Table of ionisation energy, electron affinity and band gap for films that contain silicon

Here we compare 8 films that contain silicon. For each one the table gives the ionisation energy, electron affinity and band gap. The values come from PBEsol+D3 calculations in SIESTA 5.4.2. Before these calculations we relax all structures with PBEsol.

```
crystal            crystal structure                     film  ionisation energy (eV)  electron affinity (eV)  band gap (eV)
SiO2(0001)                    P3_221                   10.9 Å                     8.4                     4.6          3.819
Si2GeN4(001)                  P2_1/m                   13.6 Å                     7.2                     4.1          3.096
SiGeO4(001)                   P2_1/c                    7.0 Å                     7.1                     4.2          2.835
MgSiN2(100)                   Pna2_1                    7.9 Å                     4.7                     2.4          2.252
Si3N4(0001)                   P6_3/m                    5.8 Å                     6.1                     3.9          2.236
SiC(110)                 zinc blende          9.3 Å, H-capped                     5.1                     3.2          1.922
Be3Si3SbP5(11-20)                  –  11 Å, Sb at the surface                     4.9                     4.6          0.210
Be3Si3AsP5(11-20)                  –  11 Å, As at the surface                     5.1                     5.0          0.165
```

SiO2(0001) has the highest ionisation energy in the table, at 8.4 eV. MgSiN2(100) has the lowest, at 4.7 eV. Crystals with a higher ionisation energy mostly have a larger band gap as well. An exception is Be3Si3AsP5(11-20) against MgSiN2(100): Be3Si3AsP5(11-20) has the higher ionisation energy of the two (5.1 eV against 4.7 eV), yet its band gap of 0.165 eV is smaller than that of MgSiN2(100) (2.252 eV).